# Screening crystals that contain oxygen by effective electron mass, Poisson's ratio, shear modulus and bulk modulus

For each of 7 crystals that contain oxygen, we calculated the effective electron mass, Poisson's ratio, shear modulus and bulk modulus with r2SCAN, using VASP 6.6.1.

| crystal | electron mass (mₑ) | Poisson's ratio | shear modulus (GPa) | bulk modulus (GPa) |
|---|---|---|---|---|
| ScAgO2 (R-3m) | 0.594 | 0.37 | 39.60 | 135.88 |
| Y2Si2O7 (C2/m) | 0.547 | 0.32 | 62.61 | 148.82 |
| MgAs2O6 (P-42_1m) | 0.261 | 0.27 | 93.17 | 175.33 |
| TiGeO4 (F-43m) | 4.053 | 0.40 | 22.60 | 110.97 |
| CaAs2O6 (P-31m) | 0.469 | 0.27 | 74.90 | 134.86 |
| SnO2 (Pbca) | 0.219 | 0.31 | 80.06 | 182.16 |
| KHf2BiO6 (P4/mmm) | 0.472 | 0.28 | 93.56 | 180.46 |

Where the Poisson's ratio is higher, the effective electron mass is usually larger too. SnO2 goes against the trend when set beside CaAs2O6. Its Poisson's ratio is higher, 0.31 against 0.27, while its effective electron mass is smaller, 0.219 mₑ against 0.469 mₑ.